Calculated values of mean nearest-neighbour distance, effective electron mass and band gap follow for 9 crystals that contain bromine. Method: LDA. Program: VASP 6.6.1.

```json
[
  {"crystal": "K4IBrCl2 (P2/c)", "mean nearest-neighbour distance (Å)": 3.0802, "electron mass (mₑ)": 0.365, "band gap (eV)": 3.93},
  {"crystal": "CsCdI2Br (Fmmm)", "mean nearest-neighbour distance (Å)": 3.0510, "electron mass (mₑ)": 0.389, "band gap (eV)": 1.06},
  {"crystal": "CsCdI2Br (C2)", "mean nearest-neighbour distance (Å)": 3.0119, "electron mass (mₑ)": 0.368, "band gap (eV)": 1.18},
  {"crystal": "MgSn2I3Br3 (P-31m)", "mean nearest-neighbour distance (Å)": 2.8193, "electron mass (mₑ)": 0.291, "band gap (eV)": 1.35},
  {"crystal": "Rb2TeBr3Cl3 (Fmm2)", "mean nearest-neighbour distance (Å)": 2.8112, "electron mass (mₑ)": 0.369, "band gap (eV)": 1.73},
  {"crystal": "Ca2IBr3 (P-6m2)", "mean nearest-neighbour distance (Å)": 2.7845, "electron mass (mₑ)": 0.401, "band gap (eV)": 3.04},
  {"crystal": "Cs2In2Br3F3 (R3m)", "mean nearest-neighbour distance (Å)": 2.5311, "electron mass (mₑ)": 0.597, "band gap (eV)": 2.34},
  {"crystal": "Na6Cr2BrClO8 (P4mm)", "mean nearest-neighbour distance (Å)": 1.9997, "electron mass (mₑ)": 2.408, "band gap (eV)": 2.68},
  {"crystal": "Cr2Ag6BrClO8 (P4mm)", "mean nearest-neighbour distance (Å)": 1.9962, "electron mass (mₑ)": 1.846, "band gap (eV)": 0.67}
]
```

Of the crystals listed, K4IBrCl2 has the largest mean nearest-neighbour distance (3.0802 Å). The smallest belongs to Cr2Ag6BrClO8 (1.9962 Å). Crystals with a larger effective electron mass mostly have a smaller mean nearest-neighbour distance. One exception: CsCdI2Br (Fmmm) has a larger effective electron mass than MgSn2I3Br3, 0.389 mₑ against 0.291 mₑ, but a larger mean nearest-neighbour distance, 3.0510 Å against 2.8193 Å.

As a rule, LDA underestimates band gaps relative to measurement. Not all of these crystals need be possible to make. Some of them exist only on paper, and calculations like these cannot tell which.